### Calculated formation energy and band gap for crystals of space group Cc

For 9 crystals of space group Cc, I calculated formation energy and band gap with PBEsol in VASP, and the table collects them. Mean atomic mass in the table comes from the formula, not from the calculations.

```
crystal      formation energy (eV/atom)  band gap (eV)  mean atomic mass (u)
GeAs2CO                            0.03          0.663                    50
LiAgSe3C                           0.01          0.758                    61
Cu2HgPbSeS3                       -0.22          0.000                    89
Cu2GeS3                           -0.37          0.173                    49
Cu2SnS3                           -0.37          0.000                    57
Cu2SiS3                           -0.50          1.227                    42
Be3Te2S                           -0.55          1.827                    52
Ga2SeS2                           -0.63          1.069                    57
HfSi3Ge2N8                        -0.92          2.992                    37
```

By and large, the band gap is smaller for crystals whose formation energy is higher. An exception shows up with GeAs2CO, whose formation energy of 0.03 eV/atom is higher than that of Cu2SnS3 (-0.37 eV/atom). Its band gap, 0.663 eV, is nonetheless larger than the 0.000 eV of Cu2SnS3. Going down the group in Cu2SiS3 1.227 eV, Cu2GeS3 0.173 eV, Cu2SnS3 0.000 eV, the band gap falls at every step. With PBEsol, calculated band gaps usually come out below the measured ones.